## Ionisation energy and band gap: results for films with (11-20) faces

Below are 13 films with (11-20) faces with their ionisation energy and band gap. We computed them with PBEsol, using GPAW. The structures were relaxed beforehand with PBE.

| crystal | crystal structure | film | ionisation energy (eV) | band gap (eV) |
|---|---|---|---|---|
| MgZnO2(11-20) | P3m1 | 9.9 Å | 5.856 | 1.9 |
| Zn3TeSeS(11-20) | P3m1 | 4.1 Å | 5.800 | 2.7 |
| GaAl3N4(11-20) | P3m1 | 6.3 Å | 5.890 | 2.4 |
| AlN(11-20) | – | 8 Å, Al at the surface | 5.712 | 2.7 |
| InN(11-20) | – | 7 Å, In at the surface | 5.437 | 0.5 |
| CdTe(11-20) | wurtzite | 4.7 Å | 5.635 | 2.2 |
| GaInSbAs(11-20) | P3m1 | 6.6 Å | 4.975 | 0.8 |
| Al2PN(11-20) | R3m | 6.9 Å | 5.309 | 1.3 |
| MnCdS2(11-20) | R3m | 6.1 Å | 4.723 | 0.3 |
| GaAlSb2(11-20) | P3m1 | 6.6 Å | 5.037 | 0.5 |
| GeSn2C(11-20) | P3m1 | 7.9 Å | 4.435 | 0.3 |
| AlGaAsN(11-20) | P3m1 | 7.1 Å | 4.930 | 0.9 |
| NaBiF4(11-20) | R-3m | 6.2 Å | 6.479 | 3.7 |

In ionisation energy, GeSn2C(11-20) sits at the bottom with 4.435 eV. NaBiF4(11-20) sits at the top with 6.479 eV. The band gap and the ionisation energy mostly go together: a larger band gap usually means a higher ionisation energy.

AlGaAsN(11-20) is an exception. Its band gap is larger than that of InN(11-20) (0.9 eV against 0.5 eV), but its ionisation energy is lower (4.930 eV against 5.437 eV). The same holds for AlN(11-20) and MgZnO2(11-20). AlN(11-20) has a larger band gap than MgZnO2(11-20) (2.7 eV and 1.9 eV). Its ionisation energy, however, is lower (5.712 eV and 5.856 eV).